We report here the maximum shift of a host atom and outward shift of the neighbours of 10 point defects in crystals that contain copper, as calculated at the MEAM level in LAMMPS.

```
crystal,crystal structure,defect,max. shift of a host atom (Å),mean outward shift of neighbours (Å)
CoCu5,R-3m,"Co vacancy, cell of 23 atoms",0.10,-0.100
CuPd7,Fm-3m,"Pd vacancy (next to 12 Pd), cell of 31 atoms",0.03,-0.031
Cu3Pd,P4/mmm,"Cu vacancy (site 1 of 2), −2% biaxial strain in the (001) plane, cell of 31 atoms",0.08,-0.030
Cu3Pt,Cu3Au type,"Cu-on-Pt antisite, cell of 32 atoms",0.03,-0.028
Ni2Cu7,P-31m,"Ni-on-Cu antisite (next to 6 Cu and 6 Ni), cell of 27 atoms",0.01,-0.006
NiCu2,I4/mmm,"Ni-on-Cu antisite, cell of 27 atoms",0.01,-0.005
Co2Cu,I4/mmm,"Cu vacancy, cell of 26 atoms",0.02,-0.003
NiCu3,Cmmm,"Cu-on-Ni antisite, cell of 32 atoms",0.01,0.008
Cu5Pt,Cmmm,"Pt-on-Cu antisite (site 3 of 3), cell of 36 atoms",0.04,0.029
CuPd,CsCl type,"Pd-on-Cu antisite, cell of 32 atoms",0.09,0.090
```

The largest outward shift of the neighbours in the table is that of the Pd-on-Cu antisite in CuPd (0.090 Å), and the smallest is that of the Co vacancy in CoCu5 (-0.100 Å). Within this set, the maximum shift of a host atom does not vary with the outward shift of the neighbours in any systematic way.